# Density of states near the Fermi level, mean nearest-neighbour distance and surface energy for films with (10-10) faces

For 8 films with (10-10) faces, the table reports density of states near the Fermi level, mean nearest-neighbour distance and surface energy. All entries come from LDA calculations run in SIESTA.

| crystal | crystal structure | film | DOS within 0.2 eV of the Fermi level (states/eV per atom) | mean nearest-neighbour distance (Å) | surface energy (J/m²) |
|---|---|---|---|---|---|
| Pb(10-10) | hcp | 17.9 Å | 0.6 | 3.3672 | 0.482 |
| CuSn(10-10) | NiAs type | 3.6 Å | 0.5 | 2.5153 | 1.079 |
| NiSb(10-10) | NiAs type | 10.3 Å | 0.6 | 2.5080 | 1.268 |
| In3Ni2(10-10) | P-3m1 | 11.3 Å | 0.5 | 2.5486 | 1.738 |
| TiO(10-10) | P-62m | 15.6 Å | 0.4 | 1.9896 | 2.583 |
| HfN(10-10) | NiAs type | 5.4 Å | 0.3 | 2.1480 | 2.660 |
| SiC(10-10) | NiAs type | 5.0 Å | 0.2 | 1.9652 | 3.275 |
| RhRu2(10-10) | CdI2 type | 11.7 Å | 1.2 | 2.5723 | 3.571 |

Sorting by density of states near the Fermi level shows a tendency: the higher the density of states near the Fermi level, the larger the mean nearest-neighbour distance, with some departures. Consider NiSb(10-10) and In3Ni2(10-10). Although the density of states near the Fermi level of NiSb(10-10) is higher (0.6 states/eV per atom against 0.5 states/eV per atom), its mean nearest-neighbour distance is smaller: 2.5080 Å against 2.5486 Å. At 3.3672 Å, the mean nearest-neighbour distance of Pb(10-10) is the largest listed. SiC(10-10) sits at the other end with 1.9652 Å.